### Effective hole mass, effective electron mass and mean nearest-neighbour distance for a set of crystals that contain molybdenum

For this report I calculated the effective hole mass, effective electron mass and mean nearest-neighbour distance of 6 crystals that contain molybdenum, using LDA in CP2K 2026.2, and the results are gathered in the table below.

| crystal | structure | hole mass (mₑ) | electron mass (mₑ) | mean nearest-neighbour distance (Å) |
|---|---|---|---|---|
| Mo3SeS5 | Cm | 0.680 | 0.9 | 2.3981 |
| Mo2TeSeS2 | R3m | 0.822 | 0.5 | 2.4677 |
| Mo2Se3S | P-3m1 | 0.860 | 0.6 | 2.4704 |
| Mo2TeSeS2 | P3m1 | 0.885 | 0.6 | 2.4874 |
| MoTe2 | P6_3/mmc | 1.201 | 0.5 | 2.7085 |
| CrMoSe4 | P-6m2 | 1.316 | 1.3 | 2.4523 |

There is a general tendency for the effective electron mass to be smaller where the mean nearest-neighbour distance is larger. Mo2TeSeS2 (P3m1) goes against this. Its mean nearest-neighbour distance is larger than that of Mo2TeSeS2 (R3m) (2.4874 Å against 2.4677 Å), yet its effective electron mass is larger (0.6 mₑ against 0.5 mₑ). Of the crystals in the table, MoTe2 has the largest mean nearest-neighbour distance (2.7085 Å) and Mo3SeS5 has the smallest mean nearest-neighbour distance (2.3981 Å).